# Crystals that contain scandium: band gaps

For 12 crystals that contain scandium, the band gaps below were calculated with RPBE in Quantum ESPRESSO. Before these calculations, the crystal structures were relaxed with PBEsol. Unlike the other columns, the mean atomic mass comes from the formula, not from the calculations.

```
crystal              mean atomic mass (u)  band gap (eV)
Na2LiScF6 (Fm-3m)                      21           6.57
Sc2O3 (Pbcn)                           28           3.74
YScAl2N4 (P2/m)                        30           0.72
ScGaO3 (R-3)                           33           4.48
Sc2MoN2O2 (P-6m2)                      35           0.00
Y2ScGaN4 (R3m)                         44           0.64
Sc2GaIn3N6 (Cm)                        49           1.50
Y2ScInN4 (R3m)                         49           0.91
ScZrTaV (Pmm2)                         92           0.00
ScGe2SbTe2 (P4mm)                      95           0.00
ScTaGe2Te2 (P4mm)                     104           0.00
BaScIr6Si4 (P6/mmm)                   121           0.00
```

Where the band gap is larger, the mean atomic mass tends to be lower. Compare Sc2GaIn3N6 and Sc2MoN2O2: Sc2GaIn3N6 has the larger band gap (1.50 eV, 0.00 eV), but the higher mean atomic mass (49 u, 35 u).